## Calculated band gap and volume per atom for crystals that contain sodium

This report covers 10 crystals that contain sodium. Their band gap and volume per atom were obtained from r2SCAN calculations carried out with VASP 6.6.1. The mean atomic mass in the table is not a result of the calculations but follows directly from the formula.

```
crystal             mean atomic mass (u)  band gap (eV)  volume per atom (Å³)
Na6SbPTe8 (Amm2)                    82.0            0.0                 31.70
Na2IBr (P4/mmm)                     63.2            4.6                 29.93
NaPb3 (P4/mmm)                     161.1            0.0                 29.22
BaNa2S2 (P-3m1)                     49.5            3.6                 26.97
NaInSe2 (R-3m)                      73.9            1.5                 24.02
Na5Cd2As3 (I4/mmm)                  56.5            0.4                 23.36
Na2Sn2O3 (R-3m)                     47.3            1.7                 17.96
NaAlPt3 (P6/mmm)                   127.0            0.0                 17.10
Na2Si2O5 (Ccc2)                     20.2            5.1                 13.67
NaNbN2 (R-3m)                       36.0            1.3                 11.87
```

Crystals with a higher mean atomic mass tend to have a smaller band gap, though this is not a strict rule. Compare Na2IBr with NaNbN2. Although Na2IBr has a higher mean atomic mass (63.2 u versus 36.0 u), its band gap is larger (4.6 eV versus 1.3 eV).